Table of effective electron mass and band gap for crystals that contain bismuth

For 6 crystals that contain bismuth, the effective electron mass and band gap given below were calculated with LDA using FLEUR MaX-R8.1. The crystal structures were relaxed beforehand with PBE+D3(BJ).

\begin{tabular}{lrrr}
\hline
crystal & structure & electron mass (mₑ) & band gap (eV) \\
\hline
Bi4TeSeS4 & Cm & 0.17 & 0.310 \\
Bi2S2BrCl & Pmn2\_1 & 0.40 & 1.695 \\
BiSbBr6 & C2 & 0.57 & 2.163 \\
LiBiSO & P4/nmm & 0.27 & 1.464 \\
CuBiCl4 & C2/m & 0.64 & 0.610 \\
Bi4TeSe2S3 & Cm & 0.18 & 0.361 \\
\hline
\end{tabular}

Among these crystals the band gap is largest for BiSbBr6 (2.163 eV) and smallest for Bi4TeSeS4 (0.310 eV). A larger band gap tends to go with a larger effective electron mass. Although the band gap of Bi2S2BrCl is larger than that of CuBiCl4 (1.695 eV against 0.610 eV), its effective electron mass is smaller (0.40 mₑ against 0.64 mₑ).

As a rule, LDA yields band gaps that are smaller than measured ones. Such calculations leave open whether every one of these crystals can be made, and some are known only on paper.